The numbers below are calculated, not measured. They give maximum atomic spin moment and defect formation energy for 8 point defects in crystals that contain aluminium, from PBE runs in the unnamed code.

| crystal | crystal structure | defect | max. spin moment of an atom (μB) | defect formation energy (eV) |
|---|---|---|---|---|
| AlFe3 | Fm-3m | Fe vacancy (next to 4 Al and 4 Fe), cell of 31 atoms | 2.43 | 0.91 |
| AlP | zinc blende | P vacancy, cell of 53 atoms | 0.04 | 3.01 |
| AlInCu2O4 | P-3m1 | In vacancy, cell of 31 atoms | 0.21 | 4.82 |
| Al2S3 | P6_1 | Al vacancy (5-fold site), cell of 29 atoms | 0.29 | 5.30 |
| AlGa3In2N6 | P3m1 | In vacancy (site 1 of 2), cell of 35 atoms | 0.54 | 5.42 |
| AlN | P6_3/mmc | N interstitial, cell of 49 atoms | 0.17 | 7.38 |
| AlGaIn2O6 | P-6m2 | In vacancy, cell of 39 atoms | 0.32 | 8.38 |
| GaAlN2 | Cm | Ga interstitial, cell of 49 atoms | 0.07 | 8.75 |

The Fe vacancy in AlFe3 has the largest maximum atomic spin moment, at 2.43 μB. The P vacancy in AlP has the smallest, at 0.04 μB. There is no clear trend between maximum atomic spin moment and defect formation energy in these crystals.

These are neutral defects. Their energies count atoms as exchanged with the pure elements.